Calculated band gaps for crystals that contain oxygen

The band gaps of 7 crystals that contain oxygen were calculated with r2SCAN+D4, using VASP, and are collected in the table. The crystal structures had been relaxed beforehand with r2SCAN. The mean atomic mass is not a result of the calculations but follows directly from the chemical formula.

| crystal | structure | mean atomic mass (u) | band gap (eV) |
|---|---|---|---|
| SiO2 | rutile | 20.03 | 6.48 |
| SrCu2O2 | I4_1/amd | 49.34 | 2.14 |
| KGaTeO | Pmm2 | 63.10 | 0.00 |
| ZnCuO2 | I4_1/amd | 40.23 | 0.00 |
| LaSO | Cmce | 62.32 | 1.87 |
| BaCu2O2 | I4_1/amd | 59.28 | 1.65 |
| SrSO3 | P2_1/m | 33.54 | 4.98 |

Crystals with a larger band gap tend to have a lower mean atomic mass. LaSO and ZnCuO2 run counter to this trend. The band gap is 1.87 eV for LaSO and 0.00 eV for ZnCuO2, whereas the mean atomic mass is 62.32 u and 40.23 u, so that the mean atomic mass of LaSO is higher despite its larger band gap. A mean band gap of 1.26 eV is found for the 3 crystals that contain copper, against 3.33 eV for the rest.